**Computed minimum direct gaps for crystals that contain oxygen**

Below are 8 crystals that contain oxygen. The columns give their minimum direct gaps. These values come from WC calculations in ABINIT. Before these calculations, the structures had been relaxed with PBEsol. The column for mean atomic mass needs no calculation. It follows directly from the formula.

```
crystal	structure	minimum direct gap (eV)	mean atomic mass (u)
ZrSiO4	Cmmm	1.380	30.55
SnO2	P3_221	1.773	50.24
SiO2	fluorite	1.919	20.03
SnSiO4	Cmmm	2.048	35.13
SnSiO4	P2_1/c	2.071	35.13
BaSrO2	P-6m2	2.826	64.24
Si2SnO6	C222	3.302	30.10
SiP2O7	P6_3/m	6.022	20.20
```

The mean atomic mass does not follow the minimum direct gap in any clear way here. SiP2O7 has the largest minimum direct gap in the table, at 6.022 eV. ZrSiO4 has the smallest, at 1.380 eV.